Calculated electron affinity, ionisation energy and minimum direct gap of films that contain silicon

Using PBEsol in VASP, we obtain the electron affinity, ionisation energy and minimum direct gap of 9 films that contain silicon. The table below lists the results. Before these calculations, the crystal structures are relaxed with PBE.

```
crystal         crystal structure              film  electron affinity (eV)  ionisation energy (eV)  minimum direct gap (eV)
Si2Sn(010)                   Imm2  18.6 Å, H-capped                     4.0                     4.4                     0.44
Si3Ge(001)                   P2/m   6.8 Å, H-capped                     3.6                     4.6                     0.98
SiGeO4(100)                  Cmmm             9.2 Å                     5.6                     7.8                     2.18
HfSiO4(010)                  Cmmm             6.6 Å                     5.3                     7.3                     2.00
SiC(110)              zinc blende   6.2 Å, H-capped                     2.8                     5.1                     2.34
SiO2(0001)                 P3_221             7.4 Å                     5.0                     8.5                     3.51
Si2GeSn(11-20)                R3m   8.2 Å, H-capped                     3.5                     4.6                     1.05
SiGe5(11-20)                 P3m1   6.0 Å, H-capped                     3.4                     4.6                     1.43
SiGeSn2(11-20)               P3m1   8.6 Å, H-capped                     3.7                     4.6                     0.92
```

In most cases, a crystal with a higher ionisation energy also has a larger minimum direct gap. SiGeO4(100) and SiC(110) go against this tendency: SiGeO4(100) has the higher ionisation energy (7.8 eV against 5.1 eV), yet its minimum direct gap is smaller (2.18 eV against 2.34 eV). The mean minimum direct gap is 2.56 eV among the 3 crystals that contain oxygen and 1.19 eV among the others.